For 7 single layers, the electron affinity, ionisation energy and band gap were calculated with PBEsol+D3(BJ) using VASP 6.6.1, and the results are given in the table. The geometries used here had been obtained beforehand by relaxation with PBE+D3(BJ).

```
crystal      electron affinity (eV)  ionisation energy (eV)  band gap (eV)
Bi3SbTe3Se3                    4.82                    5.29            0.5
P                              4.23                    4.93            0.7
BiSbTe3                        4.39                    5.15            0.8
SnS2                           5.24                    6.74            1.5
GeP                            4.02                    5.61            1.6
GaSe                           3.91                    5.88            2.0
H3OF                           1.64                    8.84            7.2
```

In most cases, the ionisation energy is higher where the band gap is larger. The tendency does not hold for P and Bi3SbTe3Se3. With a band gap of 0.7 eV, P exceeds Bi3SbTe3Se3 (0.5 eV), but its ionisation energy, 4.93 eV, is lower than that of Bi3SbTe3Se3, 5.29 eV. The largest band gap in the table is found for H3OF (7.2 eV), and the smallest band gap for Bi3SbTe3Se3 (0.5 eV).